**Calculated maximum zone-centre phonon frequency without LO shift, minimum optical phonon frequency, lattice parameter a and lattice parameter b: crystals of space group Ima2 that contain selenium**

The table below collects the maximum zone-centre phonon frequency without LO shift, minimum optical phonon frequency, lattice parameter a and lattice parameter b for 6 crystals of space group Ima2 that contain selenium, computed with SevenNet-0 in SevenNet.

```
crystal   max. phonon at Γ, no LO shift (cm⁻¹)  min. optical phonon at Γ (cm⁻¹)  a (Å)  b (Å)
CdSnTeSe                                 158.3                            -32.3  7.170   7.69
GeSnSeS3                                 298.3                             45.4  7.606  10.48
PtSnSeS3                                 313.4                             33.6  7.634  10.41
HgSnTeSe                                 148.7                             15.4  7.303   7.64
MgSnTeSe                                 272.2                            -50.2  7.085   7.58
WSnSeS3                                  315.6                            -74.5  7.892  10.79
```

Most of the time, the crystal with the larger lattice parameter a is also the one with the larger lattice parameter b. Take PtSnSeS3 and GeSnSeS3, though. The lattice parameter a of PtSnSeS3 is larger, 7.634 Å to 7.606 Å, but its lattice parameter b, at 10.41 Å, is smaller than the 10.48 Å of GeSnSeS3. If we look down the lattice parameter a column, WSnSeS3 has the largest lattice parameter a, 7.892 Å, while MgSnTeSe has the smallest lattice parameter a, 7.085 Å.

Quick point about the phonon table. Negative entries stand for imaginary frequencies, so any row with one belongs to a structure that isn't stable in this arrangement.